# Densities of crystals of space group C2/m that contain oxygen

Densities, calculated with PBE in VASP 6.6.1, for 11 crystals of space group C2/m that contain oxygen. Values are below. Mean atomic mass is not a calculated result. It follows from the formula.

\begin{tabular}{lrr}
\hline
crystal & density (g/cm³) & mean atomic mass (u) \\
\hline
PbO2 & 8.86 & 79.7 \\
SnO & 5.88 & 67.4 \\
Mg3Cd2O5 & 5.46 & 37.8 \\
O & 2.12 & 16.0 \\
TaBiO & 10.79 & 135.3 \\
Cd3O4 & 6.56 & 57.3 \\
Al2O5 & 2.55 & 19.1 \\
Ga2O3 & 5.66 & 37.5 \\
Na3AlO3 & 2.38 & 20.6 \\
Ho2O & 9.58 & 115.3 \\
Nb2Si2O & 5.98 & 51.6 \\
\hline
\end{tabular}

- For density, TaBiO is at the top with 10.79 g/cm³ and O at the bottom with 2.12 g/cm³.
- Density and mean atomic mass tend to rise together here. There are exceptions.
- One case that does not fit: Cd3O4 against SnO. The density of Cd3O4 is higher (6.56 g/cm³ against 5.88 g/cm³). Its mean atomic mass is lower (57.3 u against 67.4 u).
- Volume per atom: 19.02 Å³ for SnO, 14.51 Å³ for Cd3O4. Density is mean atomic mass over volume per atom. So SnO is less dense than Cd3O4, although its atoms are heavier.

PBE volumes: usually slightly above measured values. Densities: slightly below.